We calculated the distance to the site's neighbours and change in volume per atom of 18 point defects in crystals that contain germanium with PBE, using Quantum ESPRESSO, and the results are collected in the table.

```
crystal,crystal structure,defect,mean distance to neighbours (Å),change in volume (%)
Ge4Sn,I-4m2,12.5% Sb,2.8021,7.151
Si3GeO8,Cmmm,"Ag-doped, cell of 24 atoms",2.0118,7.001
GeSnO4,P2/c,"Bi-doped, cell of 24 atoms",2.1837,6.889
SiGe3O8,Cmmm,"Sb-doped, cell of 48 atoms",2.0111,4.390
Si3GeSn2N8,Pm,12.5% C,1.9566,2.241
LaAl2Ge2,P-3m1,"In-doped, cell of 30 atoms",2.7042,1.491
Si6Ge5Sn,P3m1,16.7% Ga,2.4680,1.447
Ge,P4_32_12,"In-doped, cell of 24 atoms",2.7289,1.407
GeSn2Te2Se,Cm,12.5% I,3.2075,1.144
Si2GeO6,C2,16.7% Al,1.7567,1.071
Ge3N4,I-43d,"C-doped, cell of 28 atoms",1.9193,1.032
HfGe2SnO8,I-4,"Ga-doped, cell of 48 atoms",1.8877,0.586
Hf2NiPtGe2,P-4m2,"Cu-doped, cell of 24 atoms",2.6060,0.469
SiGe2Sn,R3m,"Bi-doped, +3% biaxial strain in the (0001) plane, cell of 28 atoms",2.7805,0.217
La2Pd3IrGe4,P4mm,25% Zn,2.5480,-0.124
Ge7Sn,I-42m,"As-doped, cell of 32 atoms",2.5798,-0.377
WSiGe,I4mm,"Cr-doped, cell of 27 atoms",2.6467,-0.995
Si3Ge5Sn2,R3m,20% C,2.3001,-9.967
```

The change in volume per atom spans from -9.967 % for Si3Ge5Sn2 with 20% C up to 7.151 % for Ge4Sn with 12.5% Sb. Knowing the change in volume per atom of a crystal in this table tells us little about its distance to the site's neighbours. The 5 crystals that contain oxygen have a mean change in volume per atom of 3.987 %, the others one of 0.395 %.